The table lists the c-axis lattice thermal conductivity at 300 K, heat capacity at 300 K and elastic constant C33 of 12 crystals of three elements, which I calculated with PBEsol in VASP.

<table>
<tr><th>crystal</th><th>structure</th><th>c-axis lattice thermal conductivity at 300 K (W/(m K))</th><th>isobaric heat capacity at 300 K (J/(K·mol of atoms))</th><th>C33 (GPa)</th></tr>
<tr><td>RbScS2</td><td>R-3m</td><td>4</td><td>24</td><td>103.35</td></tr>
<tr><td>MgCdTe2</td><td>P3m1</td><td>4</td><td>24</td><td>62.84</td></tr>
<tr><td>GaInN2</td><td>R-3m</td><td>5</td><td>21</td><td>413.87</td></tr>
<tr><td>MgZnSe2</td><td>P-4m2</td><td>11</td><td>23</td><td>73.71</td></tr>
<tr><td>CaMg2N2</td><td>P-3m1</td><td>12</td><td>20</td><td>175.13</td></tr>
<tr><td>MgGeO3</td><td>R-3</td><td>13</td><td>18</td><td>291.74</td></tr>
<tr><td>InBO3</td><td>R-3c</td><td>16</td><td>16</td><td>185.29</td></tr>
<tr><td>Al2GaN3</td><td>P-3m1</td><td>17</td><td>18</td><td>617.89</td></tr>
<tr><td>YCuO2</td><td>P6_3/mmc</td><td>20</td><td>20</td><td>287.18</td></tr>
<tr><td>Al3As2P</td><td>I-4m2</td><td>35</td><td>22</td><td>113.37</td></tr>
<tr><td>LiPN2</td><td>I-42d</td><td>43</td><td>15</td><td>203.98</td></tr>
<tr><td>Ga3InP4</td><td>I-42m</td><td>45</td><td>22</td><td>121.31</td></tr>
</table>

In general, where the heat capacity at 300 K is higher, the elastic constant C33 tends to be lower. This does not hold for GaInN2 and InBO3. With 21 J/(K·mol of atoms) against 16 J/(K·mol of atoms), GaInN2 has the higher heat capacity at 300 K, yet its elastic constant C33 is higher: 413.87 GPa against 185.29 GPa. Al2GaN3 likewise does not follow the tendency when compared with LiPN2. Its heat capacity at 300 K is higher (18 J/(K·mol of atoms) versus 15 J/(K·mol of atoms)), but its elastic constant C33 is higher (617.89 GPa versus 203.98 GPa). The 3 crystals that contain oxygen have a mean heat capacity at 300 K of 18 J/(K·mol of atoms), the others one of 21 J/(K·mol of atoms).